We calculated the formation energy, bulk modulus and shear modulus for 18 crystals of space group I-4m2, using SevenNet-0 in SevenNet, and collected the results in the table that follows. We didn't calculate the mean atomic mass. You can read it off the chemical formula.

```json
[
  {"crystal": "HfMoCN", "formation energy (eV/atom)": -0.7835, "bulk modulus (GPa)": 259.4, "mean atomic mass (u)": 75, "shear modulus (GPa)": 89.88},
  {"crystal": "Ti2SiGeO8", "formation energy (eV/atom)": -2.5001, "bulk modulus (GPa)": 227.5, "mean atomic mass (u)": 27, "shear modulus (GPa)": 65.05},
  {"crystal": "TaInSi2O8", "formation energy (eV/atom)": -2.4907, "bulk modulus (GPa)": 214.9, "mean atomic mass (u)": 40, "shear modulus (GPa)": 81.91},
  {"crystal": "Hf2SiGeO8", "formation energy (eV/atom)": -2.9197, "bulk modulus (GPa)": 205.7, "mean atomic mass (u)": 49, "shear modulus (GPa)": 89.43},
  {"crystal": "TiMoC", "formation energy (eV/atom)": -0.6371, "bulk modulus (GPa)": 198.4, "mean atomic mass (u)": 52, "shear modulus (GPa)": 97.26},
  {"crystal": "Zr2SiGeO8", "formation energy (eV/atom)": -2.8131, "bulk modulus (GPa)": 192.8, "mean atomic mass (u)": 34, "shear modulus (GPa)": 81.24},
  {"crystal": "ZrHfC2O8", "formation energy (eV/atom)": -2.3145, "bulk modulus (GPa)": 189.1, "mean atomic mass (u)": 35, "shear modulus (GPa)": 75.17},
  {"crystal": "ZrNbSi2O8", "formation energy (eV/atom)": -2.8288, "bulk modulus (GPa)": 187.9, "mean atomic mass (u)": 31, "shear modulus (GPa)": 75.89},
  {"crystal": "YTaSiGeO8", "formation energy (eV/atom)": -2.6531, "bulk modulus (GPa)": 181.9, "mean atomic mass (u)": 42, "shear modulus (GPa)": 68.12},
  {"crystal": "ErMnCoSi2", "formation energy (eV/atom)": -0.7411, "bulk modulus (GPa)": 136.5, "mean atomic mass (u)": 67, "shear modulus (GPa)": 51.87},
  {"crystal": "Zn4CdO5", "formation energy (eV/atom)": -1.3659, "bulk modulus (GPa)": 122.2, "mean atomic mass (u)": 45, "shear modulus (GPa)": 30.75},
  {"crystal": "LaMnCoSi2", "formation energy (eV/atom)": -0.6554, "bulk modulus (GPa)": 102.3, "mean atomic mass (u)": 62, "shear modulus (GPa)": 39.46},
  {"crystal": "Al3As2P", "formation energy (eV/atom)": -0.5433, "bulk modulus (GPa)": 76.7, "mean atomic mass (u)": 44, "shear modulus (GPa)": 35.36},
  {"crystal": "SiGe", "formation energy (eV/atom)": 0.2943, "bulk modulus (GPa)": 68.9, "mean atomic mass (u)": 50, "shear modulus (GPa)": 29.48},
  {"crystal": "Cd5TeSe2S2", "formation energy (eV/atom)": -0.5944, "bulk modulus (GPa)": 43.5, "mean atomic mass (u)": 91, "shear modulus (GPa)": 12.54},
  {"crystal": "GaIn4Sb3As2", "formation energy (eV/atom)": -0.1530, "bulk modulus (GPa)": 40.1, "mean atomic mass (u)": 104, "shear modulus (GPa)": 13.73},
  {"crystal": "Sc2GeTe4", "formation energy (eV/atom)": -0.8530, "bulk modulus (GPa)": 39.3, "mean atomic mass (u)": 96, "shear modulus (GPa)": 20.18},
  {"crystal": "GaIn4Bi3As2", "formation energy (eV/atom)": -0.0600, "bulk modulus (GPa)": 36.6, "mean atomic mass (u)": 131, "shear modulus (GPa)": 11.20}
]
```

Of all the crystals here, the shear modulus is highest for TiMoC (97.26 GPa) and lowest for GaIn4Bi3As2 (11.20 GPa). The shear modulus and the bulk modulus go the same way on the whole, in that the higher the one, the higher the other, as a rule rather than without fail.

Compare Zr2SiGeO8 with Ti2SiGeO8. The shear modulus is higher for Zr2SiGeO8 (81.24 GPa against 65.05 GPa), but the bulk modulus of Zr2SiGeO8 is lower (192.8 GPa against 227.5 GPa). Take Ti2SiGeO8 65.05 GPa, Zr2SiGeO8 81.24 GPa, Hf2SiGeO8 89.43 GPa: only one element changes, down its group, and the shear modulus climbs steadily along the way. If you split the table, the 3 crystals that contain arsenic come to a mean shear modulus of 20.10 GPa, and the rest to 60.55 GPa.